Listed here are 14 crystals that contain lead with their volume per atom, density and formation energy. These are calculated values, obtained with r2SCAN in VASP 6.6.1, not measurements. The mean atomic mass listed here follows from the formula alone and is not an output of the calculations.

| crystal | volume per atom (Å³) | density (g/cm³) | mean atomic mass (u) | formation energy (eV/atom) |
|---|---|---|---|---|
| CdPb3 (Cu3Au type) | 29.256 | 10.4 | 183.5 | 0.0443 |
| HgPb2Se3 (Immm) | 27.595 | 8.5 | 142.0 | -0.4650 |
| CdPb3Se4 (Pm-3m) | 27.952 | 7.8 | 131.2 | -0.6298 |
| Ge7Pb5 (C2) | 25.997 | 8.2 | 128.7 | 0.2601 |
| Si3Ge4Sn8Pb (P3m1) | 29.253 | 5.4 | 95.7 | 0.1879 |
| ZnPbS2 (I4/mcm) | 21.021 | 6.6 | 84.2 | -0.6479 |
| ZrHfPb2O6 (Pmm2) | 14.386 | 9.0 | 78.0 | -2.7997 |
| NbPb2AsO6 (Pmm2) | 14.881 | 7.6 | 67.8 | -1.8059 |
| ZrTiFe2Pb2Bi2O12 (C2) | 13.779 | 7.7 | 63.8 | -2.0476 |
| Ti4ZnPbC2 (P-6m2) | 14.663 | 6.9 | 61.0 | -0.6742 |
| SrZr2PbO6 (Cmmm) | 14.093 | 6.8 | 57.3 | -3.1855 |
| Si6GeSn2PbC6 (Pm) | 14.949 | 5.3 | 47.4 | 0.3579 |
| SrAl2PbO6 (I-42m) | 10.601 | 7.0 | 44.5 | -2.5721 |
| Si5GePbC5 (Cm) | 13.036 | 5.1 | 40.0 | 0.3417 |

Of the crystals listed, CdPb3 has the largest volume per atom, at 29.256 Å³, and SrAl2PbO6 has the smallest volume per atom, at 10.601 Å³. Broadly, the mean atomic mass follows the volume per atom: a larger volume per atom mostly goes with a higher mean atomic mass. One exception is Si6GeSn2PbC6. Its volume per atom is larger than that of ZrHfPb2O6 (14.949 Å³ against 14.386 Å³), yet its mean atomic mass is lower (47.4 u against 78.0 u). Comparing Si3Ge4Sn8Pb with HgPb2Se3 gives one more exception: Si3Ge4Sn8Pb has a larger volume per atom, 29.253 Å³ against 27.595 Å³, yet a lower mean atomic mass, 95.7 u against 142.0 u. Not all crystals in this list are known to be makeable, and calculations like these cannot settle that. Some exist only on paper.